In the following table, 6 point defects in crystals that contain sulfur are compared by their change in volume per atom, maximum atomic spin moment and distance to the site's neighbours, each value calculated with PBE+D3(BJ) in GPAW.

```
crystal     crystal structure                      defect  change in volume (%)  max. spin moment of an atom (μB)  mean distance to neighbours (Å)
VWS4                    P-6m2                      25% Br                 5.275                             0.000                            2.513
VS2                 CdI2 type                      25% Sb                 9.664                             0.431                            2.811
V2SeS3                   P3m1                    16.7% Br                 2.566                             0.760                            2.505
NbWSe2S2                P-6m2   V-doped, cell of 24 atoms                -1.013                             0.845                            2.498
ZrHf2Se3S3               P3m1   V-doped, cell of 36 atoms                -1.872                             1.142                            2.495
Mo2SeS3                 P-6m2  Fe-doped, cell of 36 atoms                -0.620                             1.320                            2.370
```

- The distance to the site's neighbours spans from 2.370 Å for Fe-doped Mo2SeS3 up to 2.811 Å for VS2 with 25% Sb.
- A tendency can be seen for the distance to the site's neighbours to be smaller in crystals whose maximum atomic spin moment is larger.
- An exception to the tendency is found in VS2 with 25% Sb and VWS4 with 25% Br, where the maximum atomic spin moment is larger for VS2 with 25% Sb (0.431 μB versus 0.000 μB) while the distance to the site's neighbours of VS2 with 25% Sb is larger (2.811 Å versus 2.513 Å).
- Taken on their own, the 3 crystals that contain vanadium give a mean distance to the site's neighbours of 2.610 Å, against 2.454 Å for the rest.